Calculated minimum direct gaps of crystals of three elements

The table below lists the minimum direct gaps of 9 crystals of three elements, calculated with rSCAN in GPAW 26.7.0. Prior to the calculations, each structure was relaxed with PBEsol. Mean atomic masses were derived from the formulas, not obtained from the calculations.

| crystal | structure | minimum direct gap (eV) | mean atomic mass (u) |
|---|---|---|---|
| TaGaC2 | P6_3mc | 1.4 | 68.67 |
| GaInS3 | Cc | 1.7 | 56.14 |
| Ga3InP4 | P-4m2 | 1.8 | 55.99 |
| Al4AsP3 | Cm | 2.0 | 34.47 |
| AlInP2 | P-4m2 | 2.1 | 50.94 |
| Al2GeO4 | spinel | 2.6 | 27.23 |
| LiNbO3 | R-3c | 3.1 | 29.57 |
| GaAlN2 | R-3m | 3.5 | 31.18 |
| MgZnO2 | P4/mmm | 3.7 | 30.42 |

- Crystals with a higher mean atomic mass mostly have a smaller minimum direct gap, though not in every case.
- Compare GaAlN2 with Al2GeO4. The mean atomic mass of GaAlN2 is higher (31.18 u against 27.23 u), yet its minimum direct gap (3.5 eV) is larger than that of Al2GeO4 (2.6 eV).
- Of all entries, MgZnO2 has the largest minimum direct gap at 3.7 eV, while TaGaC2 has the smallest at 1.4 eV.